## Films with (11-20) faces and their calculated electron affinity and minimum direct gap

For 17 films with (11-20) faces, we calculated the electron affinity and minimum direct gap with r2SCAN, using VASP, and collect the results in the following table. The crystal structures used here had been relaxed beforehand with PBE.

\begin{tabular}{lrrrr}
\hline
crystal & crystal structure & film & electron affinity (eV) & minimum direct gap (eV) \\
\hline
PbSb2O6(11-20) & P-31m & 10.8 Å & 4.82 & 2.72 \\
Cd2HgSeS2(11-20) & P3m1 & 8.5 Å & 4.51 & 1.50 \\
GeTe(11-20) & R3m & 6.3 Å & 4.34 & 0.85 \\
B2SbP(11-20) & P3m1 & 6.9 Å & 4.27 & 1.08 \\
Al2CS(11-20) & R3m & 5.2 Å & 4.24 & 0.30 \\
Al5As4P(11-20) & R3m & 8.0 Å & 4.20 & 1.77 \\
AlGaInP3(11-20) & P3m1 & 8.0 Å & 4.02 & 1.90 \\
Al2InSb3(11-20) & P3m1 & 9.0 Å & 3.95 & 1.42 \\
HgCdSe2(11-20) & P3m1 & 4.4 Å & 3.94 & 2.01 \\
Pb3TeSeS(11-20) & P3m1 & 6.6 Å & 3.92 & 1.09 \\
AlIn2SbAs2(11-20) & P3m1 & 8.7 Å & 3.89 & 1.27 \\
Al2AsP(11-20) & P3m1 & 7.9 Å & 3.81 & 2.13 \\
Al3GaPN3(11-20) & P3m1 & 6.6 Å & 3.62 & 1.52 \\
SnPbO2(11-20) & R3m & 7.6 Å & 3.20 & 1.65 \\
La2Se2S(11-20) & P-6m2 & 9.3 Å & 2.51 & 1.55 \\
SrCuP(11-20) & P6\_3/mmc & 4.1 Å & 2.28 & 1.13 \\
LiAlO2(11-20) & R-3m & 5.7 Å & 2.11 & 4.20 \\
\hline
\end{tabular}

We find no clear connection between the electron affinity and the minimum direct gap for these crystals.